# Calculated density, Debye temperature and mean nearest-neighbour distance of crystals of space group P-6m2

Below are SevenNet-0 values of density, Debye temperature and mean nearest-neighbour distance for 8 crystals of space group P-6m2, all calculated with SevenNet.

| crystal | density (g/cm³) | elastic Debye temperature (K) | mean nearest-neighbour distance (Å) |
|---|---|---|---|
| TiCo2Ag | 8.113 | 292.9 | 2.5665 |
| YFeNi3Pt | 9.592 | 314.7 | 2.5411 |
| TaNbCN | 10.898 | 492.1 | 2.2439 |
| TiNbAlC | 5.191 | 451.9 | 2.3356 |
| Co3Ni5Ru2 | 9.607 | 350.1 | 2.4924 |
| NbAlMoC | 6.652 | 380.6 | 2.3241 |
| CoNiPd2 | 10.129 | 307.2 | 2.6400 |
| VCr2N3 | 6.436 | 660.8 | 2.0497 |

The Debye temperature is highest for VCr2N3, at 660.8 K, and lowest for TiCo2Ag, at 292.9 K. In most cases, the larger the mean nearest-neighbour distance, the lower the Debye temperature. Compared with NbAlMoC, TiNbAlC has a larger mean nearest-neighbour distance (2.3356 Å versus 2.3241 Å) and yet a higher Debye temperature (451.9 K versus 380.6 K).